Band gaps for a set of crystals that contain zirconium

Here are 14 crystals that contain zirconium with their band gaps. None of these numbers were measured. They come from HSE06@PBE calculations run in GPAW. These calculations start from structures that were already relaxed with PBEsol. The mean atomic mass is bookkeeping. It follows from the formula of each crystal.

| crystal | structure | mean atomic mass (u) | band gap (eV) |
|---|---|---|---|
| ZrHf3Se8 | Pmm2 | 104.9 | 1.00 |
| ZrHf2N4 | R3m | 72.0 | 1.92 |
| ZrHfS4 | P2_1/m | 66.3 | 1.89 |
| ZrHf3O8 | P-1 | 62.9 | 5.77 |
| CaZr2PbS6 | Pmm2 | 62.2 | 1.84 |
| SrZr2PbO6 | Amm2 | 57.3 | 4.99 |
| Sr2ZrHfO6 | Pmm2 | 54.1 | 5.42 |
| ZrHf2GeO8 | C2/m | 54.1 | 3.50 |
| ZrS2 | Pbcn | 51.8 | 1.59 |
| ZrCdO3 | R3c | 50.3 | 4.17 |
| Zr3HfO8 | Amm2 | 48.3 | 6.16 |
| ZrSnO4 | P2_1/c | 45.7 | 4.63 |
| ZrHfSi2O8 | I-4 | 37.8 | 6.52 |
| ZrSi2O6 | C2 | 27.0 | 6.99 |

ZrSi2O6 has the largest band gap in the table, at 6.99 eV. ZrHf3Se8 has the smallest, at 1.00 eV. Crystals with a higher mean atomic mass mostly have a smaller band gap. The rule is not strict, though. Not every crystal fits. ZrHf3O8 has a higher mean atomic mass than ZrS2, 62.9 u against 51.8 u. Yet its band gap is larger, 5.77 eV against 1.59 eV. Compare ZrHf3O8 and CaZr2PbS6. Their mean atomic mass barely differs: 62.9 u against 62.2 u. Their band gap does: 5.77 eV against 1.84 eV. Split the table in two. The 9 crystals that contain oxygen average 5.35 eV in band gap, the rest 1.65 eV.